**Crystals that contain cadmium: band gap and mean nearest-neighbour distance**

Here are 14 crystals that contain cadmium. For each one the table gives the band gap and mean nearest-neighbour distance. These are calculated values, from LDA runs in SIESTA 5.4.2.

\begin{tabular}{lrrr}
\hline
crystal & structure & band gap (eV) & mean nearest-neighbour distance (Å) \\
\hline
CdPbO3 & R-3 & 0.000 & 2.171 \\
CdSn2As2 & R-3m & 0.000 & 2.777 \\
Cd2TeSe & R3m & 0.179 & 2.656 \\
CdSnO3 & R32 & 0.351 & 2.110 \\
CdSnO2 & P2\_1/m & 0.430 & 2.125 \\
Zn3CdO4 & Amm2 & 0.451 & 1.958 \\
ZnCd2Hg2S5 & Imm2 & 0.538 & 2.454 \\
ZnCd3Se4 & Pm & 0.691 & 2.526 \\
Cd2SeS & R3m & 0.702 & 2.527 \\
Cd6SeS5 & P3m1 & 0.790 & 2.506 \\
CdPbS2 & R3m & 0.974 & 2.568 \\
CsCdCl3 & cubic perovskite & 1.617 & 2.781 \\
Li4Cd2SiGeO8 & Pm & 2.665 & 1.813 \\
Li2CdSiO4 & Pmn2\_1 & 2.993 & 1.773 \\
\hline
\end{tabular}

Knowing the band gap of a crystal here does not help to guess its mean nearest-neighbour distance. Expect LDA band gaps to be smaller than measured ones, as a rule.